# Degree of spin polarisation near the Fermi level, maximum atomic spin moment and density of states near the Fermi level for a set of crystals that contain platinum

Calculations with WC in FLEUR MaX-R8.1 were carried out for 12 crystals that contain platinum, and the resulting degree of spin polarisation near the Fermi level, maximum atomic spin moment and density of states near the Fermi level are collected in the table. The structures used were not relaxed with the present method but had been relaxed earlier with r2SCAN. The column with the mean atomic mass is derived from the formula, not from the calculated results.

```
crystal     structure  mean atomic mass (u)  degree of spin polarisation (%)  max. spin moment of an atom (μB)  DOS within 0.2 eV of the Fermi level (states/eV per atom)
MnNiPdPt         P2/m                 103.8                             19.5                              3.81                                                      0.775
MnPt3      Cu3Au type                 160.0                             25.8                              3.74                                                      0.812
Fe3Pd3Pt2       P-4m2                 109.6                             51.9                              3.09                                                      0.912
FePt        CsCl type                 125.5                             81.0                              3.01                                                      1.377
Fe2PtSn         F-43m                 106.4                             31.4                              2.89                                                      0.554
Fe3Ni3Pt2       P-4m2                  91.7                             58.2                              2.88                                                      0.970
Fe3Co2Pt        P-3m1                  80.1                             74.1                              2.83                                                      1.176
Fe3Co3Pt2       P-4m2                  91.8                             54.4                              2.82                                                      1.015
GaFe2Pt         F-43m                  94.1                             12.0                              2.81                                                      0.494
Fe3Pt      Cu3Au type                  90.7                             56.0                              2.75                                                      1.173
Fe2PtSi         F-43m                  83.7                             41.6                              2.75                                                      0.704
Ni3Pt      Cu3Au type                  92.8                             62.5                              0.71                                                      1.633
```

Of all entries, FePt has the highest degree of spin polarisation near the Fermi level, at 81.0 %, while GaFe2Pt has the lowest degree of spin polarisation near the Fermi level, at 12.0 %. On the whole, degree of spin polarisation near the Fermi level increases along with density of states near the Fermi level: where the density of states near the Fermi level is higher, the degree of spin polarisation near the Fermi level is usually higher too. An exception is found for MnNiPdPt and Fe2PtSn: MnNiPdPt has the higher density of states near the Fermi level of the two (0.775 states/eV per atom against 0.554 states/eV per atom), yet its degree of spin polarisation near the Fermi level is lower (19.5 % against 31.4 %).